**Calculated maximum atomic spin moment and gap between filled and empty levels of point defects in crystals that contain oxygen**

We calculated the maximum atomic spin moment and gap between filled and empty levels of 15 point defects in crystals that contain oxygen at the HSE06 level with the unnamed code. The values are listed in the table below.

| crystal | crystal structure | defect | max. spin moment of an atom (μB) | gap between filled and empty levels (eV) |
|---|---|---|---|---|
| MoO3 | P2_1/c | Lu-doped, cell of 32 atoms | 0.9 | 1.93 |
| NbGaO4 | C2/m | Sn-doped, cell of 36 atoms | 0.4 | 1.41 |
| ZrO2 | P4_2/nmc | Au-doped, cell of 48 atoms | 0.4 | 1.92 |
| SnO2 | rutile | 12.5% Na | 0.5 | 0.34 |
| Nb2O5 | C2/c | Sc-doped, cell of 28 atoms | 0.8 | 2.15 |
| SiO2 | C2/c | H-doped, cell of 24 atoms | 0.1 | 2.03 |
| LiC2O2 | C2/m | P-doped, cell of 50 atoms | 0.1 | 1.88 |
| Ba3V2O8 | R-3m | 12.5% P | 0.4 | 1.16 |
| Sc2Ge2O7 | C2/m | Bi-doped, cell of 33 atoms | 0.2 | 1.72 |
| BaNiO2 | Cmcm | 25% Al | 0.6 | 0.00 |
| GeO2 | P4_12_12 | Ni-doped, cell of 24 atoms | 2.2 | 1.66 |
| V2O5 | C2/c | 3.33% N | 0.8 | 2.03 |
| LiH3C3N3ClO3 | R3m | Se-doped, cell of 56 atoms | 0.4 | 1.70 |
| MgO | rock salt | Se-doped, cell of 54 atoms | 0.7 | 2.23 |
| ScVO4 | I4_1/amd | Hf-doped, cell of 48 atoms | 0.2 | 0.42 |

The gap between filled and empty levels ranges from 0.00 eV for BaNiO2 with 25% Al to 2.23 eV for Se-doped MgO. The maximum atomic spin moment and the gap between filled and empty levels do not appear to be correlated in any obvious way for these crystals.